Computed density, volume per atom and maximum zone-centre phonon frequency without LO shift for crystals of four elements

For this table we took 9 crystals of four elements and ran SevenNet-0 calculations in SevenNet to get their density, volume per atom and maximum zone-centre phonon frequency without LO shift. The mean atomic mass was simply worked out from each formula and was not part of the calculated results.

```
crystal     structure  mean atomic mass (u)  density (g/cm³)  volume per atom (Å³)  max. phonon at Γ, no LO shift (cm⁻¹)
HfTiMo2N4        Pmm2                 59.29            9.374                 10.50                                 544.4
PdPtTeSe         Pmm2                127.02            8.628                 24.45                                 213.2
SrRu2PbO6        P4mm                 59.30            7.681                 12.82                                 493.1
TiSnPbC          P3m1                 96.45            7.474                 21.43                                 692.7
Sc2SnPbO6      P4/mmm                 51.18            6.185                 13.74                                 631.1
Sr3ZrSn2O9      P-3m1                 49.03            5.731                 14.21                                 793.1
Ca2TaAlO6       Fm-3m                 38.41            5.501                 11.59                                 915.1
ErAlP2O8        I-4m2                 32.02            4.949                 10.74                                1105.4
Nb2VPO10           Pm                 30.55            3.572                 14.20                                 994.1
```

Of all the crystals, ErAlP2O8 had the highest maximum zone-centre phonon frequency without LO shift, 1105.4 cm⁻¹, and PdPtTeSe had the lowest maximum zone-centre phonon frequency without LO shift, 213.2 cm⁻¹. There was a rough trend the other way round: a higher maximum zone-centre phonon frequency without LO shift tended to come with a lower density.

An exception we marked was HfTiMo2N4. Its maximum zone-centre phonon frequency without LO shift of 544.4 cm⁻¹ was higher than the 213.2 cm⁻¹ of PdPtTeSe, but its density of 9.374 g/cm³ came out higher than the 8.628 g/cm³ of PdPtTeSe. We grouped together the 6 crystals that contain oxygen. Their maximum zone-centre phonon frequency without LO shift averaged 822.0 cm⁻¹, while the other crystals averaged 483.4 cm⁻¹.

Calculations like these did not tell us whether all of these crystals can be made, and some of them exist only on paper.